### Calculated net spin moment per atom and lattice parameter a for crystals of the Cu3Au type that contain nickel

The table lists the net spin moment per atom and lattice parameter a of 6 crystals of the Cu3Au type that contain nickel. All values were calculated with PBEsol in SIESTA.

```
crystal	net moment per atom (μB)	a (Å)
InNi3	0.06	3.695
GaNi3	0.19	3.535
Ni3Au	0.41	3.649
Ni3Pd	0.61	3.586
CoNi3	0.92	3.469
FeNi3	1.19	3.489
```

FeNi3 has the largest net spin moment per atom in the table, 1.19 μB. InNi3 has the smallest net spin moment per atom, 0.06 μB. As a rule, the lattice parameter a is smaller where the net spin moment per atom is larger. The rule is not strict. An exception: Ni3Au has a larger net spin moment per atom than GaNi3 (0.41 μB against 0.19 μB). Its lattice parameter a is larger all the same (3.649 Å against 3.535 Å).